# Point defects in crystals that contain gallium compared by distance to the site's neighbours and change in volume per atom

Collected here are 12 point defects in crystals that contain gallium together with their distance to the site's neighbours and change in volume per atom, as calculated in UPET with PET-OMat-S+D3(BJ).

| crystal | crystal structure | defect | mean distance to neighbours (Å) | change in volume (%) |
|---|---|---|---|---|
| AlGa2As3 | P3m1 | 4.17% Bi | 2.6410 | 1.53 |
| GaIn3P4 | R3m | Pb-doped, cell of 32 atoms | 2.6219 | 0.88 |
| Ga4Se3S | Pm | Br-doped, cell of 32 atoms | 2.6449 | 0.78 |
| GaIn3Se3S | P3m1 | Br-doped, −1.5% biaxial strain in the (0001) plane, cell of 32 atoms | 2.6893 | 0.60 |
| GaInAs2 | P-4m2 | 25% Ge, +1.5% biaxial strain in the (001) plane | 2.5453 | 0.46 |
| GaIn3Sb2As2 | P3m1 | Ge-doped, cell of 32 atoms | 2.6357 | 0.44 |
| Ga2SeS | P3m1 | Br-doped, cell of 32 atoms | 2.6159 | 0.40 |
| AlGa3P4 | P-43m | Si-doped, cell of 32 atoms | 2.2753 | −0.82 |
| AlGaAg2Te4 | I-4 | Co-doped, cell of 32 atoms | 2.5242 | −1.10 |
| GaInTeSe | P3m1 | 8.33% As | 2.4557 | −1.22 |
| GaCuO2 | Pna2_1 | 25% Al | 1.7809 | −1.82 |
| Ga3In2As5 | R3m | Zn-doped, cell of 30 atoms | 2.4319 | −2.05 |

Among these crystals, Zn-doped Ga3In2As5 has the smallest change in volume per atom, −2.05 %, and AlGa2As3 with 4.17% Bi the largest, 1.53 %. The distance to the site's neighbours and the change in volume per atom largely go together: a larger distance to the site's neighbours usually comes with a larger change in volume per atom. One exception is Br-doped GaIn3Se3S, which has a larger distance to the site's neighbours than AlGa2As3 with 4.17% Bi (2.6893 Å against 2.6410 Å) but a smaller change in volume per atom (0.60 % against 1.53 %). The comparison of GaInAs2 with 25% Ge with Co-doped AlGaAg2Te4 shows that a similar distance to the site's neighbours (2.5453 Å and 2.5242 Å) does not imply a similar change in volume per atom (0.46 % and −1.10 %).